# Films with (001) faces: surface energy and maximum atomic spin moment

The following 18 films with (001) faces were calculated with PBEsol, using VASP. For each crystal the table shows the surface energy and maximum atomic spin moment.

\begin{tabular}{lrrrr}
\hline
crystal & crystal structure & film & surface energy (J/m²) & max. spin moment of an atom (μB) \\
\hline
MnO(001) & rock salt & 17.4 Å & 0.633 & 4.269 \\
Sr2CrO4(001) & I4/mmm & 12.6 Å & 0.648 & 1.759 \\
GdNbO4(001) & I4\_1/a & 5.5 Å & 0.840 & 6.779 \\
CrSb2(001) & Pnnm & 7.8 Å & 0.992 & 3.418 \\
Ti3O5(001) & Cmcm & 14.9 Å & 1.107 & 0.000 \\
Al3Fe2(001) & I4/mmm & 7.1 Å & 1.310 & 0.000 \\
NiPd(001) & C2/m & 8.6 Å & 2.066 & 0.812 \\
Al2CoPt(001) & P2\_1 & 14.2 Å & 2.400 & 0.554 \\
Fe3Ni2(001) & Immm & 6.6 Å & 2.547 & 2.599 \\
Co2Rh(001) & Immm & 11.5 Å & 2.594 & 1.789 \\
FeCo(001) & Imma & 11.9 Å & 2.603 & 2.814 \\
Co2Si(001) & Pnma & 10.5 Å & 2.652 & 1.109 \\
Fe2Ni(001) & Cmcm & 8.5 Å & 2.701 & 2.916 \\
Fe2MoB4(001) & Immm & 18.8 Å & 2.734 & 1.649 \\
Co3Ni2Pt(001) & I4\_1/amd & 5.3 Å & 2.897 & 1.943 \\
Co(001) & fcc & 15.7 Å & 2.921 & 1.822 \\
MnFe2(001) & Fmmm & 17.9 Å & 2.921 & 2.201 \\
Co2Ni3(001) & Immm & 12.2 Å & 2.966 & 1.871 \\
\hline
\end{tabular}

For this set of crystals, the maximum atomic spin moment does not follow the surface energy in any obvious way.